## Minimum direct gap, electron affinity and ionisation energy of sheets that contain selenium

The table below gives the minimum direct gap, electron affinity and ionisation energy of 13 sheets that contain selenium, calculated with r2SCAN+D4 in VASP 6.6.1. Before these calculations, all structures were relaxed with PBE+D3(BJ).

| crystal | form | minimum direct gap (eV) | electron affinity (eV) | ionisation energy (eV) |
|---|---|---|---|---|
| Sb2Se3 | 3 layers | 1.079 | 4.191 | 5.141 |
| BiSbTeSe2 | single layer | 1.388 | 4.578 | 5.765 |
| GaSe | 4 layers | 1.565 | 3.923 | 5.488 |
| Al2SeS | parallel, Se over a hollow | 2.901 | 4.016 | 6.057 |
| As2Se3 | 2 layers | 0.962 | 4.386 | 5.296 |
| Bi2Se3 | 3 layers | 0.615 | 5.042 | 5.657 |
| Bi2Sb4Te6Se3 | single layer | 1.208 | 4.234 | 5.204 |
| BiSbTe2Se | 2 layers | 0.623 | 4.405 | 4.997 |
| MgIn2Se4 | 2 layers | 1.044 | 4.571 | 5.607 |
| BiSb3Te3Se3 | 2 layers | 0.163 | 4.726 | 4.880 |
| Bi2TeSe2 | single layer | 1.730 | 4.631 | 6.165 |
| Bi2Sb4Te3Se6 | single layer | 1.294 | 4.573 | 5.614 |
| In3TeSeS | single layer | 1.963 | 4.128 | 6.091 |

- As a rule, the minimum direct gap is larger where the ionisation energy is higher, though the trend is not strict.
- Compare Bi2Se3 with Bi2Sb4Te6Se3: the ionisation energy is 5.657 eV for Bi2Se3 and 5.204 eV for Bi2Sb4Te6Se3, so Bi2Se3 has the higher ionisation energy. Its minimum direct gap, however, is smaller, 0.615 eV against 1.208 eV.
- The 6 crystals that contain antimony have a mean ionisation energy of 5.267 eV, while the others have a mean of 5.766 eV.
- Among these crystals, Bi2TeSe2 has the highest ionisation energy (6.165 eV) and BiSb3Te3Se3 the lowest (4.880 eV).